Computed values for crystals that contain oxygen: density, mean nearest-neighbour distance, formation energy and band gap

Each row of the table is one of 10 crystals that contain oxygen. The density, mean nearest-neighbour distance, formation energy and band gap are given for each. The calculations used LDA and were run in VASP.

```json
[
  {"crystal": "ThO2", "structure": "Pnma", "density (g/cm³)": 11.096, "mean nearest-neighbour distance (Å)": 2.3271, "formation energy (eV/atom)": -4.206, "band gap (eV)": 3.288},
  {"crystal": "TaO2", "structure": "I4_1/amd", "density (g/cm³)": 10.307, "mean nearest-neighbour distance (Å)": 1.9952, "formation energy (eV/atom)": -2.990, "band gap (eV)": 0.000},
  {"crystal": "Ba2ZrPbO6", "structure": "P4/mmm", "density (g/cm³)": 7.499, "mean nearest-neighbour distance (Å)": 2.2527, "formation energy (eV/atom)": -2.885, "band gap (eV)": 1.687},
  {"crystal": "La2GaInO6", "structure": "P4/mmm", "density (g/cm³)": 7.419, "mean nearest-neighbour distance (Å)": 2.0987, "formation energy (eV/atom)": -2.805, "band gap (eV)": 1.666},
  {"crystal": "WO3", "structure": "P4/ncc", "density (g/cm³)": 7.336, "mean nearest-neighbour distance (Å)": 1.8315, "formation energy (eV/atom)": -2.457, "band gap (eV)": 0.950},
  {"crystal": "HfTiO4", "structure": "P2_1/c", "density (g/cm³)": 7.256, "mean nearest-neighbour distance (Å)": 1.9546, "formation energy (eV/atom)": -3.678, "band gap (eV)": 2.139},
  {"crystal": "Sr2GePbO6", "structure": "Fm-3m", "density (g/cm³)": 7.156, "mean nearest-neighbour distance (Å)": 2.0952, "formation energy (eV/atom)": -2.316, "band gap (eV)": 0.000},
  {"crystal": "MgCu3O4", "structure": "P3m1", "density (g/cm³)": 5.302, "mean nearest-neighbour distance (Å)": 1.9088, "formation energy (eV/atom)": -1.233, "band gap (eV)": 0.000},
  {"crystal": "MgZn3O4", "structure": "Amm2", "density (g/cm³)": 4.936, "mean nearest-neighbour distance (Å)": 1.9221, "formation energy (eV/atom)": -2.009, "band gap (eV)": 1.315},
  {"crystal": "CaMoO4", "structure": "I4_1/a", "density (g/cm³)": 4.537, "mean nearest-neighbour distance (Å)": 1.8762, "formation energy (eV/atom)": -2.912, "band gap (eV)": 3.344}
]
```

Start with the extremes. ThO2 has the largest mean nearest-neighbour distance in the table, at 2.3271 Å. WO3 has the smallest, at 1.8315 Å. The mean nearest-neighbour distance and the density tend to rise together in this table. A crystal with a larger mean nearest-neighbour distance will most often have a higher density. A few may break the pattern.

Here is a case that breaks the rule. MgZn3O4 has a mean nearest-neighbour distance of 1.9221 Å, WO3 one of 1.8315 Å. So the mean nearest-neighbour distance is larger for MgZn3O4. Its density is 4.936 g/cm³, though, and that is lower than 7.336 g/cm³ for WO3. La2GaInO6 and TaO2 likewise go against the tendency. With 2.0987 Å, La2GaInO6 has a larger mean nearest-neighbour distance than TaO2, which has 1.9952 Å. But the density of La2GaInO6 is lower: 7.419 g/cm³, compared with 10.307 g/cm³ for TaO2. Expect the measured band gap to be larger than the one from LDA. That is the usual case. With LDA, calculated volumes are usually a bit smaller than measured ones, and densities a bit too high.